Crystals that contain hydrogen: mean nearest-neighbour distance and effective hole mass

In this exercise we look at 16 crystals that contain hydrogen. For each one, the mean nearest-neighbour distance and effective hole mass were calculated with HSE06+D3, using VASP.

| crystal | mean nearest-neighbour distance (Å) | hole mass (mₑ) |
|---|---|---|
| H4CN2O (P-42_1m) | 1.074 | 4.7 |
| H6C8O (P2_1) | 1.172 | 4.0 |
| H6SeC8 (P2_1) | 1.209 | 3.4 |
| H4C8N (P-1) | 1.168 | 3.2 |
| H27SeC17 (P-1) | 1.130 | 3.1 |
| H4CSN2 (P2_1/c) | 1.141 | 2.9 |
| H2C4NO (P2_1/c) | 1.217 | 2.7 |
| H15C14SO (P-1) | 1.166 | 2.6 |
| TeH6C8 (P2_1) | 1.223 | 2.5 |
| PH2SeC8F3 (P-1) | 1.347 | 2.4 |
| H4CSN2 (P-42_1m) | 1.139 | 2.3 |
| H4SeCN2 (P-42_1m) | 1.159 | 2.2 |
| MgH6C2 (P2_1/c) | 1.216 | 1.9 |
| H4SeC7 (Pbca) | 1.227 | 1.7 |
| H3C5 (P2_1/c) | 1.160 | 1.5 |
| H4SeCN2 (Pmc2_1) | 1.160 | 1.1 |

In this set of crystals, knowing the mean nearest-neighbour distance tells us little about the effective hole mass. The mean nearest-neighbour distance alone does not settle the effective hole mass. For H15C14SO and H4SeCN2 (Pmc2_1), the mean nearest-neighbour distance is 1.166 Å and 1.160 Å, nearly equal, but the effective hole mass is 2.6 mₑ and 1.1 mₑ. If we sort by mean nearest-neighbour distance, PH2SeC8F3 comes out on top with 1.347 Å and H4CN2O ends up last with 1.074 Å.